## Crystals that contain thorium compared by volume per atom and density

For 7 crystals that contain thorium the table gives volume per atom and density. The numbers were calculated with r2SCAN+D4, run in the unnamed plane-wave code.

| crystal | volume per atom (Å³) | density (g/cm³) |
|---|---|---|
| Th2Ga (I4/mcm) | 27.4 | 10.8 |
| ThAs (CsCl type) | 24.1 | 10.6 |
| Th2AsP (P4/mmm) | 23.2 | 10.2 |
| ThP (CsCl type) | 22.3 | 9.8 |
| Th2CeO6 (Immm) | 14.2 | 9.1 |
| ThB6 (Pm-3m) | 9.8 | 7.2 |
| ThSiO4 (I4_1/amd) | 13.4 | 6.7 |

On the whole, the crystals with a higher density are also the ones with a larger volume per atom. The trend fails for ThB6 and ThSiO4. ThB6 leads in density, 7.2 g/cm³ to 6.7 g/cm³, and yet its volume per atom of 9.8 Å³ is smaller than the 13.4 Å³ of ThSiO4. Write the mean atomic mass in u and the volume per atom in Å³. Their ratio, multiplied by 1.6605, is the density in g/cm³. Th2Ga has the highest density in the table, 10.8 g/cm³, while ThSiO4 has the lowest, 6.7 g/cm³.